# Calculated maximum atomic spin moment and degree of spin polarisation near the Fermi level of crystals of three elements

I calculated the maximum atomic spin moment and degree of spin polarisation near the Fermi level of 11 crystals of three elements with RPBE, using Quantum ESPRESSO, and collected the results in the table below. I took the crystal structures as relaxed with PBEsol and did not relax them again.

| crystal | structure | max. spin moment of an atom (μB) | degree of spin polarisation (%) |
|---|---|---|---|
| Fe2PdPt | Pmmm | 2.97 | 47.88 |
| FeCoPt | Imm2 | 2.79 | 68.27 |
| Fe5Co4Ni | P4/mmm | 2.78 | 67.65 |
| Mn3MoGe4 | R3 | 2.16 | 12.67 |
| Hf4CrN5 | I4/m | 2.11 | 14.37 |
| Co3Au3Ru2 | P4mm | 1.90 | 34.24 |
| NaVSe2 | R-3m | 1.87 | 100.00 |
| NaVS2 | R-3m | 1.73 | 100.00 |
| CoNiCu2 | P4mm | 1.71 | 55.92 |
| Fe3MoGe4 | R3 | 1.59 | 32.42 |
| TiNbO4 | I-4m2 | 0.34 | 69.98 |

In this table I see no clear relation between the degree of spin polarisation near the Fermi level and the maximum atomic spin moment.